# Minimum optical phonon frequency, formation energy, maximum zone-centre phonon frequency without LO shift and mean nearest-neighbour distance of crystals of space group R-3m that contain tellurium

What follows are the calculated minimum optical phonon frequency, formation energy, maximum zone-centre phonon frequency without LO shift and mean nearest-neighbour distance of 10 crystals of space group R-3m that contain tellurium. The method was PET-OMat-S, and the program was UPET.

| crystal | min. optical phonon at Γ (cm⁻¹) | formation energy (eV/atom) | max. phonon at Γ, no LO shift (cm⁻¹) | mean nearest-neighbour distance (Å) |
|---|---|---|---|---|
| MnNiTe2 | 72.5 | −0.034 | 160 | 2.7261 |
| NiCuTe2 | 67.8 | −0.040 | 181 | 2.6639 |
| SmLuTe2 | 54.0 | −1.257 | 148 | 3.0505 |
| Mn4GeTe5 | 35.4 | −0.076 | 171 | 2.9072 |
| TlSbTe2 | 32.9 | −0.234 | 130 | 3.1990 |
| CuSbTe2 | 29.5 | −0.022 | 145 | 2.8988 |
| In2TeS | 15.6 | −0.329 | 118 | 2.9560 |
| Sn5Te3Se2 | −37.7 | −0.349 | 147 | 3.1161 |
| Cu4GeTe5 | −38.4 | 0.011 | 154 | 2.7666 |
| Nb4Te3 | −42.0 | 0.081 | 220 | 2.8414 |

At the top of the formation energy scale sits Nb4Te3, with 0.081 eV/atom. At the bottom sits SmLuTe2, with −1.257 eV/atom. In most cases, the crystals with the larger mean nearest-neighbour distance show the lower formation energy. Nb4Te3 and NiCuTe2 break the pattern. The mean nearest-neighbour distance of Nb4Te3, 2.8414 Å, is larger than the 2.6639 Å of NiCuTe2. Even so, its formation energy is higher: 0.081 eV/atom against −0.040 eV/atom.

A negative entry in this table should not be read literally. It marks an imaginary phonon frequency. Such a frequency tells us that the crystal is not stable in this form.